For 14 crystals of two elements, the table gives the lattice thermal conductivity at 300 K and band gap, as calculated with rVV10 in the unnamed code.

<table>
<tr><th>crystal</th><th>lattice thermal conductivity at 300 K (W/(m K))</th><th>band gap (eV)</th></tr>
<tr><td>BN (wurtzite)</td><td>561.55</td><td>5.428</td></tr>
<tr><td>BN (zinc blende)</td><td>712.28</td><td>4.678</td></tr>
<tr><td>BN (P-6m2)</td><td>226.92</td><td>4.292</td></tr>
<tr><td>HfS2 (CdI2 type)</td><td>10.37</td><td>0.979</td></tr>
<tr><td>WSe2 (P6_3mc)</td><td>27.27</td><td>0.964</td></tr>
<tr><td>WSe2 (R3m)</td><td>30.36</td><td>0.948</td></tr>
<tr><td>WSe2 (P6_3/mmc)</td><td>30.99</td><td>0.922</td></tr>
<tr><td>WTe2 (R3m)</td><td>14.17</td><td>0.852</td></tr>
<tr><td>MoS2 (P6_3/mmc)</td><td>54.38</td><td>0.829</td></tr>
<tr><td>MoSe2 (P6_3/mmc)</td><td>27.31</td><td>0.787</td></tr>
<tr><td>MoTe2 (P6_3mc)</td><td>12.69</td><td>0.730</td></tr>
<tr><td>HfS2 (Fd-3m)</td><td>3.98</td><td>0.620</td></tr>
<tr><td>InS (R3m)</td><td>9.35</td><td>0.355</td></tr>
<tr><td>InS (P-6m2)</td><td>8.99</td><td>0.351</td></tr>
</table>

BN (zinc blende) has the highest lattice thermal conductivity at 300 K in the table, 712.28 W/(m K), and HfS2 (Fd-3m) the lowest, 3.98 W/(m K). The band gap tends to be larger where the lattice thermal conductivity at 300 K is higher. This does not hold for MoS2 and HfS2 (CdI2 type). The lattice thermal conductivity at 300 K of MoS2, 54.38 W/(m K), exceeds the 10.37 W/(m K) of HfS2 (CdI2 type), but the band gap of MoS2 is smaller: 0.829 eV against 0.979 eV. The 3 crystals that contain boron have a mean lattice thermal conductivity at 300 K of 500.25 W/(m K), the others one of 20.90 W/(m K).